For 11 crystals of four elements, the elastic constant C33 and bulk modulus were calculated with PET-OMAD-S. The calculations were run in UPET 0.3.1, and the results are collected in the table below.

| crystal | structure | C33 (GPa) | bulk modulus (GPa) |
|---|---|---|---|
| MgCd3Te2S2 | R3m | 77 | 46.77 |
| CaPb3Se2S2 | R-3m | 72 | 50.98 |
| ZrNb2MoN4 | P-3m1 | 644 | 292.08 |
| La2ZnAgSb4 | P-4m2 | 77 | 63.03 |
| Zn3HgTe2Se2 | P3m1 | 99 | 50.42 |
| HfTaVN3 | P3m1 | 389 | 265.72 |
| Hf3TiCN3 | P4mm | 533 | 248.39 |
| Hg4PbSe2S3 | I4mm | 121 | 62.04 |
| Lu4Ag2AuIr | R-3m | 162 | 100.37 |
| AlGa2InP4 | I-42m | 112 | 75.73 |
| AlIn5As3P3 | P3m1 | 114 | 61.25 |

Crystals with a higher elastic constant C33 tend to have a higher bulk modulus as well. Hg4PbSe2S3 and AlGa2InP4 run against this tendency. Hg4PbSe2S3 has the higher elastic constant C33 (121 GPa against 112 GPa), yet its bulk modulus is lower (62.04 GPa against 75.73 GPa). The bulk modulus ranges from 46.77 GPa for MgCd3Te2S2 to 292.08 GPa for ZrNb2MoN4.